Here you find 13 point defects in crystals that contain oxygen, each with its change in volume per atom and distance to the site's neighbours. These numbers come from PET-OMat-S calculations run in UPET.

```
crystal    crystal structure                      defect  change in volume (%)  mean distance to neighbours (Å)
La2TiZnO6                R-3  Ba-doped, cell of 30 atoms                 1.564                           2.6473
BaSrTi2O6               Amm2  Ta-doped, cell of 30 atoms                −0.223                           2.0037
ScAlO3                  Pnma  Ga-doped, cell of 40 atoms                −0.376                           2.3173
MgZn7O8                   Pm                    7.14% Cu                −0.215                           2.0150
TiNiO3                   R-3                    12.5% Cu                 0.163                           2.1227
LiTi2O4               spinel  Na-doped, cell of 28 atoms                 2.570                           2.1363
V2O5                    Pnma   N-doped, cell of 28 atoms                −6.225                           1.6476
Mg3Zn2O5                Immm  Ga-doped, cell of 50 atoms                 0.485                           2.0677
La2CuO4                 Cmce  Li-doped, cell of 28 atoms                −1.844                           1.9631
Sr3AlO4F              I4/mcm  Cd-doped, cell of 36 atoms                 4.598                           2.1563
Zn5CdO6                 Pmm2  Cu-doped, cell of 24 atoms                −0.483                           1.9981
SnSiO4                  Cmmm  Sb-doped, cell of 24 atoms                 0.506                           2.0553
HfSiO4              I4_1/amd  Na-doped, cell of 36 atoms                 2.422                           2.3734
```

Of all crystals here, N-doped V2O5 comes out with the smallest distance to the site's neighbours, 1.6476 Å. At the other end is Ba-doped La2TiZnO6, with 2.6473 Å. In most cases, the crystal with the larger distance to the site's neighbours also has the larger change in volume per atom.

This does not hold for Ga-doped ScAlO3 and Sb-doped SnSiO4. The distance to the site's neighbours of Ga-doped ScAlO3 is larger (2.3173 Å against 2.0553 Å), but its change in volume per atom of −0.376 % is smaller than the 0.506 % of Sb-doped SnSiO4. TiNiO3 with 12.5% Cu and Cd-doped Sr3AlO4F have nearly the same distance to the site's neighbours (2.1227 Å and 2.1563 Å), but clearly different values of the change in volume per atom: 0.163 % and 4.598 %.